**Computed volume per atom, band gap and density for crystals of three elements**

The entries in the table are the volume per atom, band gap and density of 13 crystals of three elements, computed with optB88-vdW in SIESTA 5.4.2.

| crystal | structure | volume per atom (Å³) | band gap (eV) | density (g/cm³) |
|---|---|---|---|---|
| AlB2N3 | Fmm2 | 10.1 | 2.705 | 2.48 |
| Mg2TiO4 | spinel | 10.8 | 4.439 | 3.52 |
| LuAlO3 | R32 | 11.3 | 4.009 | 7.33 |
| CaZnO2 | I4_1/amd | 12.0 | 2.482 | 4.77 |
| MgZnO2 | P-4m2 | 12.2 | 2.056 | 4.12 |
| Mg5ZnO6 | P31m | 12.3 | 2.928 | 3.18 |
| WMoSi4 | Cmme | 14.0 | 0.000 | 7.76 |
| TiCo2Sn | Heusler | 14.1 | 0.000 | 8.38 |
| AlCu2Ag | R-3m | 14.2 | 0.000 | 7.68 |
| GaAs3N4 | P3m1 | 16.3 | 0.374 | 4.46 |
| Hf3P2S3 | P-62m | 19.5 | 0.000 | 7.37 |
| Si3Sn4C | P3m1 | 26.0 | 0.000 | 4.56 |
| GaInAs2 | P3m1 | 26.9 | 0.000 | 5.15 |

Among the entries, 5 crystals contain oxygen. Their band gap averages 3.183 eV, while the others average 0.385 eV. As a rule, though not always, a crystal with a larger volume per atom has a smaller band gap. GaAs3N4 and WMoSi4 show that the rule can fail. The volume per atom is larger for GaAs3N4 (16.3 Å³) than for WMoSi4 (14.0 Å³), whereas the band gap is larger for GaAs3N4 (0.374 eV) than for WMoSi4 (0.000 eV).